The table below lists the electron affinity, effective electron mass and band gap of 8 single layers that contain oxygen, calculated with PBEsol in GPAW. For the relaxation of the structures, which was done first, PBE was used.

```
crystal    electron affinity (eV)  electron mass (mₑ)  band gap (eV)
CuAuO4F2                     5.50                 3.6           1.15
CuAuCl2O4                    5.59                 1.6           0.94
CuAuBr2O4                    5.49                 1.5           0.83
HfO2                         3.38                 1.5           4.74
Pb4S3O                       3.01                 1.3           0.95
Pb2SO                        2.92                 0.7           1.34
PbO                          2.14                 0.5           2.48
Pb4SO3                       2.73                 0.4           1.50
```

Values of the effective electron mass extend from 3.6 mₑ in the case of CuAuO4F2 to 0.4 mₑ in the case of Pb4SO3. There is a general tendency for the effective electron mass to be larger when the electron affinity is larger. The tendency does not hold for CuAuCl2O4 and CuAuO4F2: CuAuCl2O4 has the larger electron affinity of the two, 5.59 eV against 5.50 eV, but its effective electron mass, 1.6 mₑ, is smaller than that of CuAuO4F2, 3.6 mₑ. For the 3 crystals that contain gold, the mean effective electron mass comes to 2.2 mₑ, whereas the other crystals average 0.9 mₑ. A similar electron affinity, 5.50 eV for CuAuO4F2 and 5.49 eV for CuAuBr2O4, does not imply a similar effective electron mass here, since the values are 3.6 mₑ and 1.5 mₑ.